We calculated the outward shift of the neighbours and maximum shift of a host atom of 13 tellurium vacancies with SevenNet-l3i5, using SevenNet, and collected the results in the table below.

```
crystal      crystal structure                                                                defect  mean outward shift of neighbours (Å)  max. shift of a host atom (Å)
Cd4Te3Se                   R3m   Te vacancy, −3% biaxial strain in the (111) plane, cell of 31 atoms                                −0.455                           0.98
Cd3TeSeS                  P3m1                            Te vacancy (site 2 of 2), cell of 35 atoms                                −0.434                           0.75
Zn3TeSeS                  P3m1                                          Te vacancy, cell of 23 atoms                                −0.405                           0.77
Cd3TeS2                   P3m1  Te vacancy, −3% biaxial strain in the (0001) plane, cell of 23 atoms                                −0.379                           0.69
GeTe                       R3m                                          Te vacancy, cell of 31 atoms                                −0.377                           0.84
Ge2BiSb3Te8                 P1                            Te vacancy (site 1 of 8), cell of 27 atoms                                −0.080                           0.81
ZnTe               zinc blende                                          Te vacancy, cell of 31 atoms                                −0.012                           1.16
BiSbTe2Se                    –                     Te vacancy (site 3 of 4), sheet, cell of 19 atoms                                 0.044                           0.22
Pb5Te4Se                I4/mmm                            Te vacancy (site 1 of 2), cell of 29 atoms                                 0.055                           0.14
Te                      P3_121                                          Te vacancy, cell of 26 atoms                                 0.060                           0.41
Na2Li2TeSe                 R3m                                          Te vacancy, cell of 23 atoms                                 0.223                           0.63
Mg2Cd4TeS5                P3m1                                          Te vacancy, cell of 47 atoms                                 0.226                           0.41
MnBi2Te4                     –                    Te vacancy (next to 3 Mn), sheet, cell of 27 atoms                                 0.297                           0.30
```

The outward shift of the neighbours is largest for the Te vacancy in MnBi2Te4 (0.297 Å) and smallest for the Te vacancy in Cd4Te3Se (−0.455 Å). On the whole, the maximum shift of a host atom drops as the outward shift of the neighbours rises, though not in every case. The Te vacancy in ZnTe and the Te vacancy in Cd3TeSeS are an exception. The Te vacancy in ZnTe has a larger outward shift of the neighbours than the Te vacancy in Cd3TeSeS (−0.012 Å and −0.434 Å), but a larger maximum shift of a host atom (1.16 Å and 0.75 Å).